## Crystals that contain strontium: band gap on the k-point mesh and net spin moment per atom

Calculations with PBE+U in VASP 6.6.1 gave the band gap on the k-point mesh and net spin moment per atom shown here for 13 crystals that contain strontium. A gap below 0.1 eV counts as zero.

| crystal | structure | gap on the k-point mesh (eV) | net moment per atom (μB) |
|---|---|---|---|
| SrEu2As4 | Fdd2 | 0.34 | 2.00 |
| Sr4ScMn2O9 | Fmm2 | 0.00 | 0.44 |
| BaSr2Cr2O7 | I4/mmm | 0.00 | 0.33 |
| SrNi3Sn4O12 | Im-3 | 1.37 | 0.30 |
| Sr3CoRhO6 | C2/c | 0.00 | 0.18 |
| Sr4V2AgO9 | Fmm2 | 0.00 | 0.07 |
| Sr2NiTeO6 | I4/m | 2.00 | 0.00 |
| SrGd2Nb2O9 | Cmc2_1 | 2.58 | 0.00 |
| Sr3LaCoO6 | R-3c | 2.08 | 0.00 |
| Sr2MnInO5 | Ima2 | 1.23 | 0.00 |
| Sr3CrCuO6 | C2/c | 0.24 | 0.00 |
| Sr2FeSi2O7 | P-42_1m | 2.89 | 0.00 |
| SrV2F10 | C2 | 2.14 | 0.00 |

The table shows a tendency for the net spin moment per atom to be smaller in crystals whose band gap on the k-point mesh is larger. Against the trend, SrEu2As4, although its band gap on the k-point mesh (0.34 eV) is larger than that of Sr3CoRhO6 (0.00 eV), has a net spin moment per atom of 2.00 μB, which is larger than the 0.18 μB of Sr3CoRhO6.

Some of these crystals exist only on paper, and calculations of this kind do not show which of them can be made.